Calculated Young's modulus, formation energy, elastic constant C33 and density of crystals of three elements

This table covers 8 crystals of three elements. For each it gives Young's modulus, formation energy, elastic constant C33 and density, as calculated with PET-OMat-S using UPET.

```
crystal	Young's modulus (GPa)	formation energy (eV/atom)	C33 (GPa)	density (g/cm³)
ZrTi4N5 (I4/m)	359	-1.752	502	5.750
ScAuP (P-62m)	63	-0.788	154	8.672
Al3NiPd (P3m1)	180	-0.678	258	5.439
Zr3W2Si3 (P6_3/mcm)	225	-0.632	384	8.806
SrZn3Ga (I4mm)	51	-0.287	60	5.620
CuRhAs (P-62m)	43	-0.163	147	9.101
LuW6Sn6 (P6/mmm)	177	0.211	297	12.775
Cu2PtW (P4/mmm)	103	0.320	187	14.893
```

At 502 GPa, the elastic constant C33 of ZrTi4N5 is the highest here. The elastic constant C33 of SrZn3Ga, 60 GPa, is the lowest. In general, the higher the Young's modulus, the higher the elastic constant C33. Al3NiPd and LuW6Sn6 go against this. The Young's modulus of Al3NiPd is higher, 180 GPa against 177 GPa. Yet its elastic constant C33 is lower, 258 GPa against 297 GPa.